G0W0@PBEsol calculations in VASP 6.6.1 gave the minimum direct gaps listed here for 10 crystals that contain oxygen. Each structure was first relaxed with PBEsol. The mean atomic mass follows directly from the formula.

```
crystal	structure	minimum direct gap (eV)	mean atomic mass (u)
AlInO3	R-3c	3.676	38.0
BaSnO3	cubic perovskite	2.531	60.8
HfSiO4	Cmmm	3.854	45.1
Zr3HfO8	P-4m2	5.819	48.3
VAlO4	I4_1/a	3.716	23.7
BaZr2PbO6	Pmm2	4.693	62.3
LiInO2	P6_3/mmc	3.285	38.4
TiGeO3	cubic perovskite	3.386	33.7
Sc2AlGaO6	P-6m2	5.330	28.3
TiSiO4	Cmmm	2.944	23.3
```

The largest minimum direct gap belongs to Zr3HfO8 (5.819 eV), the smallest to BaSnO3 (2.531 eV). In this table, mean atomic mass and minimum direct gap show no clear relation.